Formation energy, transverse speed of sound and shear modulus across crystals of space group R3m that contain antimony, computed values

Each of the 11 crystals of space group R3m that contain antimony in the table was calculated with PET-MAD-S 1.6+D3(BJ) in UPET 0.3.1, and the columns give the formation energy, transverse speed of sound and shear modulus that came out.

| crystal | formation energy (eV/atom) | transverse speed of sound (km/s) | shear modulus (GPa) |
|---|---|---|---|
| Al5SbAs3P | -0.5091 | 3.207 | 37.6 |
| Al4SbAs3 | -0.4747 | 3.033 | 36.0 |
| Al3GaSbAs3 | -0.4349 | 2.889 | 35.7 |
| Al2SbAs | -0.3668 | 2.815 | 32.1 |
| Ga5Sb2P3 | -0.3236 | 2.844 | 39.8 |
| AlGa3Sb3As | -0.2792 | 2.499 | 32.6 |
| Al4GaSb5 | -0.2216 | 2.432 | 26.7 |
| AlGa4Sb5 | -0.2167 | 2.299 | 28.1 |
| AlIn4Sb5 | -0.2010 | 2.011 | 22.1 |
| AlGa3TlSb5 | -0.1303 | 2.046 | 24.2 |
| B7Sb4P3 | 0.0970 | 4.501 | 104.7 |

Sorted from the highest shear modulus to the lowest shear modulus, the list starts with B7Sb4P3 at 104.7 GPa and ends with AlIn4Sb5 at 22.1 GPa. Most crystals with a higher shear modulus also show a higher transverse speed of sound, but this holds as a tendency rather than a rule. Compare Ga5Sb2P3 with Al4SbAs3. Although Ga5Sb2P3 has a higher shear modulus (39.8 GPa versus 36.0 GPa), its transverse speed of sound is lower (2.844 km/s versus 3.033 km/s).